Table of mean nearest-neighbour distance and maximum zone-centre phonon frequency without LO shift for crystals that contain carbon

The table lists mean nearest-neighbour distance and maximum zone-centre phonon frequency without LO shift for 10 crystals that contain carbon, calculated with Tersoff in LAMMPS. Unlike the other columns, the mean atomic mass follows from the formula alone.

```
crystal    structure  mean nearest-neighbour distance (Å)  max. phonon at Γ, no LO shift (cm⁻¹)  mean atomic mass (u)
SiC2           P-3m1                                 1.65                                2277.1                  17.4
SiC2            P3m1                                 1.72                                1342.9                  17.4
SiC             Pnnm                                 1.71                                1521.1                  20.0
Si3C            P3m1                                 2.02                                 858.1                  24.1
Si9C             R3m                                 2.21                                1116.6                  26.5
Si3C             R3m                                 2.00                                 881.1                  24.1
SiC      zinc blende                                 1.89                                 989.9                  20.0
Si9C            Imm2                                 2.16                                 820.5                  26.5
Si3C           P-4m2                                 2.03                                 870.5                  24.1
Si5C3          P-43m                                 1.99                                1685.6                  22.1
```

Crystals whose maximum zone-centre phonon frequency without LO shift is higher tend to have a smaller mean nearest-neighbour distance. One case against the tendency is Si9C (R3m) versus Si3C (P3m1): maximum zone-centre phonon frequency without LO shift 1116.6 cm⁻¹ against 858.1 cm⁻¹, but mean nearest-neighbour distance 2.21 Å against 2.02 Å, so the mean nearest-neighbour distance of Si9C (R3m) is larger.